The table lists the volume per atom and minimum optical phonon frequency of 11 crystals of space group P3m1, calculated with PBEsol in Quantum ESPRESSO.

```
crystal     volume per atom (Å³)  min. optical phonon at Γ (cm⁻¹)
Hg2TeS                    29.983                             14.7
ZnCd3Se2S2                25.024                             29.4
Zn3SeS2                   20.195                             37.4
GaInSbP                   26.899                             41.7
BeCdTeSe                  24.983                             47.6
Al2GaInP4                 21.512                             52.6
Al5InN6                   11.240                             75.5
YScIn2N4                  15.633                             76.5
Ti2Si3C5                  11.307                             86.9
BaGaSnH                   23.253                             94.8
Si3SnC4                   11.655                            111.1
```

The minimum optical phonon frequency and the volume per atom mostly move in opposite directions: crystals with a higher minimum optical phonon frequency usually show a smaller volume per atom. The tendency does not hold for BaGaSnH and Al5InN6. Although BaGaSnH has a higher minimum optical phonon frequency (94.8 cm⁻¹, compared with 75.5 cm⁻¹), its volume per atom is larger: 23.253 Å³ against 11.240 Å³. Taking the 3 crystals that contain sulfur as a group, their mean minimum optical phonon frequency is 27.2 cm⁻¹, against 73.3 cm⁻¹ for all others.